# Films that contain cobalt: work function and maximum atomic spin moment

Calculated with LDA in Quantum ESPRESSO 7.5, the work function and maximum atomic spin moment of 7 films that contain cobalt are listed here. All calculations use structures relaxed with PBE.

| crystal | crystal structure | film | work function (eV) | max. spin moment of an atom (μB) |
|---|---|---|---|---|
| Co2Rh(010) | Immm | 9.0 Å | 5.1 | 1.97 |
| Co2Ni3H5(001) | – | 9 Å, Co at the surface | 5.1 | 1.27 |
| Fe2CoAu(110) | Pmmm | 8.7 Å | 5.3 | 2.74 |
| FeCo2(0001) | CdI2 type | 18.5 Å | 5.3 | 2.43 |
| Co3Cu2(111) | – | 10 Å, Cu at the surface | 5.4 | 1.66 |
| Co3Ru2(111) | – | 10 Å, Ru at the surface | 5.6 | 1.59 |
| CoPt(101) | P4/mmm | 10.9 Å | 5.6 | 1.99 |

The maximum atomic spin moment is largest for Fe2CoAu(110) and smallest for Co2Ni3H5(001). Across these crystals, work function and maximum atomic spin moment appear unrelated.